All 10 films with (010) faces in the table were run through SevenNet 0.13.0 with SevenNet-0 to obtain their mean nearest-neighbour distance and surface energy.

| crystal | crystal structure | film | mean nearest-neighbour distance (Å) | surface energy (J/m²) |
|---|---|---|---|---|
| Na2MnCl4(010) | Pbam | 6.0 Å | 2.56 | 0.3 |
| ZrTiO4(010) | P2/c | 5.1 Å | 1.90 | 0.4 |
| SiGeO4(010) | P2_1/c | 4.3 Å | 1.75 | 0.8 |
| FeSb2(010) | Pnnm | 16.1 Å | 2.55 | 0.9 |
| GeO2(010) | Pbcn | 5.4 Å | 1.83 | 1.0 |
| NiPtSi2(010) | Pmc2_1 | 17.6 Å | 2.34 | 1.6 |
| SiO2(010) | Cc | 13.2 Å | 1.59 | 1.7 |
| Fe2CoNi(010) | Cm | 7.5 Å | 2.41 | 2.4 |
| TaNb(010) | Cmme | 9.4 Å | 2.81 | 2.4 |
| InAlN2(010) | Pmn2_1 | 17.7 Å | 1.97 | 2.7 |

Of all entries, InAlN2(010) comes out with the highest surface energy (2.7 J/m²) and Na2MnCl4(010) with the lowest surface energy (0.3 J/m²). For this set, surface energy shows no obvious dependence on mean nearest-neighbour distance.